# Films that contain bromine: calculated mean nearest-neighbour distance, band gap, ionisation energy and electron affinity

The table lists the mean nearest-neighbour distance, band gap, ionisation energy and electron affinity of 10 films that contain bromine, calculated with PBEsol in GPAW 26.7.0.

```
crystal         crystal structure                               film  mean nearest-neighbour distance (Å)  band gap (eV)  ionisation energy (eV)  electron affinity (eV)
SiGe3Br(010)                    –  13 Å, H-capped, Br at the surface                                 2.37          0.158                    5.31                     5.2
Cd3Br4F2(100)              I4/mmm                              7.9 Å                                 2.41          2.322                    7.13                     4.8
Cd2AsBr(11-20)               P3m1                              8.9 Å                                 2.58          0.820                    5.18                     4.4
Hg2PBr(11-20)                 R3m                              6.4 Å                                 2.46          1.683                    5.67                     4.0
In2IBr(010)                  Amm2                             11.6 Å                                 3.02          1.239                    4.95                     3.7
CsPbBr3(010)                 Pnma                              9.1 Å                                 2.96          3.147                    5.90                     2.8
Sr2BrCl3(010)                   –            13 Å, Br at the surface                                 2.87          4.498                    7.19                     2.7
CaBrCl(111)                     –             8 Å, Br at the surface                                 2.90          4.872                    7.41                     2.5
Cs3I2Br(100)                 Cmmm                              9.4 Å                                 3.76          3.284                    4.77                     1.5
CsBr(110)               CsCl type                             18.0 Å                                 3.65          3.987                    5.24                     1.2
```

Crystals with a larger mean nearest-neighbour distance generally have a smaller electron affinity, though not without exception. In2IBr(010) and Sr2BrCl3(010) run against this trend. The mean nearest-neighbour distance of In2IBr(010) is larger (3.02 Å versus 2.87 Å), while its electron affinity is larger (3.7 eV versus 2.7 eV). The electron affinity is largest for SiGe3Br(010), at 5.2 eV, and smallest for CsBr(110), at 1.2 eV.